# Calculated formation energy, volume per atom and density of crystals that contain arsenic

We calculated the formation energy, volume per atom and density of 9 crystals that contain arsenic with PBE. The calculations used VASP 6.6.1. The table gives the results. The column for mean atomic mass is derived from the formula rather than calculated.

| crystal | structure | mean atomic mass (u) | formation energy (eV/atom) | volume per atom (Å³) | density (g/cm³) |
|---|---|---|---|---|---|
| AlIn3Sb3As | Pm | 101 | −0.13 | 32.9 | 5.12 |
| AlIn4SbAs4 | P1 | 91 | −0.25 | 29.5 | 5.10 |
| Sb5As3 | R3m | 104 | 0.01 | 28.5 | 6.08 |
| GaIn7As4P4 | Pmm2 | 81 | −0.24 | 27.3 | 4.94 |
| Zn2SnAsP | P4mm | 71 | 0.02 | 23.1 | 5.11 |
| Al3BSbAs2P | Amm2 | 49 | −0.23 | 21.8 | 3.76 |
| AlB4Sb3As2 | Imm2 | 59 | 0.25 | 18.5 | 5.27 |
| Al2AsP | P4/mmm | 40 | −0.26 | 17.5 | 3.80 |
| Li6AsP | P-6m2 | 18 | −0.72 | 15.3 | 2.00 |

Density and formation energy mostly rise together. A higher density usually comes with a higher formation energy. An exception is AlIn4SbAs4. Its density of 5.10 g/cm³ is higher than the 3.76 g/cm³ of Al3BSbAs2P. Its formation energy of −0.25 eV/atom is lower than the −0.23 eV/atom of Al3BSbAs2P. The mean density is 3.92 g/cm³ among the 5 crystals that contain phosphorus and 5.39 g/cm³ among the remaining ones. Sb5As3 has the highest density, 6.08 g/cm³. Li6AsP has the lowest density, 2.00 g/cm³. Measured volumes are usually slightly smaller than those from PBE. Densities from PBE are therefore slightly low.